Calculations with PET-MAD-S 1.6+D3(BJ) in UPET 0.3.1 gave the density and mean nearest-neighbour distance of 16 crystals that contain nitrogen. The table shows the results. The formula alone gives the mean atomic mass. No calculation is needed for it.

| crystal | mean atomic mass (u) | density (g/cm³) | mean nearest-neighbour distance (Å) |
|---|---|---|---|
| Si3N4 (P6_3/m) | 20 | 3.2 | 1.727 |
| MgGeN2 (R-3m) | 31 | 5.6 | 2.062 |
| InN (zinc blende) | 64 | 6.9 | 2.157 |
| Al3GaP2N2 (Cmc2_1) | 30 | 3.4 | 2.030 |
| Y2ScAlN4 (C2/m) | 38 | 5.2 | 2.240 |
| Ga2PN (Pmc2_1) | 46 | 5.0 | 2.067 |
| Sc2GaN3 (Immm) | 34 | 5.3 | 2.157 |
| Ba6BiAsN2 (Fm-3m) | 114 | 5.9 | 2.932 |
| Mg2SiGeN4 (Pc) | 26 | 3.9 | 1.850 |
| YAlGaN3 (P3m1) | 38 | 6.0 | 2.155 |
| YInN2 (P4/nmm) | 58 | 7.1 | 2.273 |
| Ga2PN (P-4m2) | 46 | 5.0 | 2.117 |
| HfSi3Ge2N8 (Pm) | 37 | 5.2 | 1.766 |
| TeH4CN2 (P2_12_12) | 21 | 2.5 | 1.188 |
| AgC2N3 (Cmcm) | 29 | 3.5 | 1.336 |
| Sc4InN5 (R-3m) | 36 | 5.3 | 2.239 |

The lowest density belongs to TeH4CN2 (2.5 g/cm³). The highest belongs to YInN2 (7.1 g/cm³). In most cases, a higher density comes with a larger mean nearest-neighbour distance. YAlGaN3 and Y2ScAlN4 go against this trend. YAlGaN3 has the higher density of the two, 6.0 g/cm³ against 5.2 g/cm³. Yet its mean nearest-neighbour distance is smaller: 2.155 Å against 2.240 Å. This is not the only exception. For MgGeN2 and Ga2PN (P-4m2), the density is 5.6 g/cm³ and 5.0 g/cm³, so MgGeN2 has the higher density. The mean nearest-neighbour distance is 2.062 Å for MgGeN2 and 2.117 Å for Ga2PN (P-4m2), so the mean nearest-neighbour distance of MgGeN2 is smaller. Among these crystals, 3 contain indium. Their mean density is 6.4 g/cm³. For the rest it is 4.6 g/cm³. Compare Ba6BiAsN2 and YAlGaN3. Their density is almost equal, at 5.9 g/cm³ and 6.0 g/cm³. Their mean nearest-neighbour distance differs, at 2.932 Å and 2.155 Å.